In this section I turn to 15 crystals that contain chromium. Their volume per atom and density of states near the Fermi level, as listed below, come from calculations with PBEsol that I carried out in SIESTA.

```
crystal	structure	volume per atom (Å³)	DOS within 0.2 eV of the Fermi level (states/eV per atom)
Cr6GaPb	Pm-3	13.07	0.74
Cr2Mo5	Fmmm	14.31	0.73
CrInF4	P-43m	20.32	0.97
ZnCr6GeC2	P4/mmm	11.06	1.01
CrC	rock salt	8.20	1.03
NbCrCN	P3m1	9.53	0.22
TaCrN2	P4/mmm	9.73	0.43
CrAg2O2	P-3m1	12.78	0.48
Cr3CN2	Immm	8.37	0.77
NbCr2	cubic Laves	13.54	1.08
ZnCr2Ni	P4/mmm	12.09	1.22
VCrP2	Imm2	12.48	0.60
VMn4Cr2W	R-3m	11.61	1.31
CrMoO6	P4/mmm	12.71	0.46
CrO2	P4_2/mnm	9.29	0.23
```

I have looked for a pattern linking density of states near the Fermi level and volume per atom in these data and found none that is clear. No crystal in the table exceeds VMn4Cr2W in density of states near the Fermi level (1.31 states/eV per atom), and none falls below NbCrCN (0.22 states/eV per atom). Averaged over the 3 crystals that contain oxygen, the density of states near the Fermi level is 0.39 states/eV per atom. For the remaining crystals the mean is 0.84 states/eV per atom.